# Crystals of three elements: maximum zone-centre phonon frequency without LO shift, volume per atom and formation energy

For 12 crystals of three elements we list here the maximum zone-centre phonon frequency without LO shift, volume per atom and formation energy, which were obtained from calculations with PBEsol, carried out in the unnamed code. Unlike the other columns, the mean atomic mass requires no calculation of this kind, since it is fixed by the formula alone.

| crystal | max. phonon at Γ, no LO shift (cm⁻¹) | volume per atom (Å³) | mean atomic mass (u) | formation energy (eV/atom) |
|---|---|---|---|---|
| GeSn2Pb5 (P3m1) | 168 | 37.1 | 168.26 | 0.2860 |
| Hf2TaN (Cmmm) | 673 | 15.9 | 137.98 | -0.8318 |
| TaWN (P3m1) | 530 | 12.6 | 126.27 | -0.4566 |
| RuWN (P4/nmm) | 642 | 11.3 | 99.64 | -0.1377 |
| Ta2Si3Ge (P4mm) | 346 | 14.8 | 86.46 | -0.4393 |
| Ru2SiGe (Heusler) | 277 | 12.9 | 75.71 | -0.4898 |
| Al3Ru4Mo (I4/mmm) | 378 | 13.5 | 72.65 | -0.5449 |
| BaNiS3 (P6_3/mmc) | 360 | 20.5 | 58.44 | -1.0021 |
| TiVSi2 (P4/mmm) | 443 | 15.0 | 38.74 | -0.2437 |
| ScNbO4 (I4_1/a) | 775 | 10.7 | 33.64 | -3.1286 |
| Sc4Al3N7 (C2/m) | 744 | 10.0 | 25.63 | -1.6839 |
| Ti2AlO5 (Cmcm) | 784 | 10.7 | 25.34 | -3.0583 |

The formation energy and the mean atomic mass tend to go together: where the formation energy is higher, the mean atomic mass is mostly higher as well. A departure from this tendency is seen for TiVSi2 and Hf2TaN. Of the two, TiVSi2 has the higher formation energy, -0.2437 eV/atom compared with -0.8318 eV/atom, whereas its mean atomic mass, 38.74 u, is lower than the 137.98 u of Hf2TaN. Among the 3 crystals that contain aluminium, the formation energy is -1.7624 eV/atom on average, while the remaining crystals give a mean of -0.7160 eV/atom. The formation energies range from -3.1286 eV/atom for ScNbO4 up to 0.2860 eV/atom for GeSn2Pb5.